The following table gathers 14 crystals that contain arsenic, together with their shear modulus and Debye temperature as calculated at the r2SCAN+D4 level in the unnamed code.

```
crystal             shear modulus (GPa)  elastic Debye temperature (K)
In3AsP2 (I-4m2)                      32                          282.9
BAs (zinc blende)                   139                          705.0
AlIn3BiAs3 (Amm2)                    26                          227.8
GaAs (zinc blende)                   48                          351.6
AlAs (zinc blende)                   45                          406.5
Ga4AsP3 (Amm2)                       56                          423.8
GaIn3As4 (P-43m)                     32                          268.1
GaIn3BiAs3 (Amm2)                    25                          218.1
Ga3InAs4 (P-43m)                     42                          317.9
CaMg2As2 (P-3m1)                     42                          402.0
InAs (zinc blende)                   29                          248.6
GaInAs2 (P-4m2)                      37                          290.9
Al4AsP3 (Amm2)                       50                          513.7
GaAlAs2 (R3m)                        47                          374.6
```

There is a general tendency in the table for the shear modulus to increase as the Debye temperature increases. Not every pair follows the trend. Compare AlAs and GaAs: the Debye temperature is 406.5 K for AlAs and 351.6 K for GaAs, while the shear modulus is 45 GPa and 48 GPa, so here the shear modulus is lower for the crystal whose Debye temperature is higher. Of all the crystals here, BAs has the highest shear modulus (139 GPa), while GaIn3BiAs3 has the lowest (25 GPa).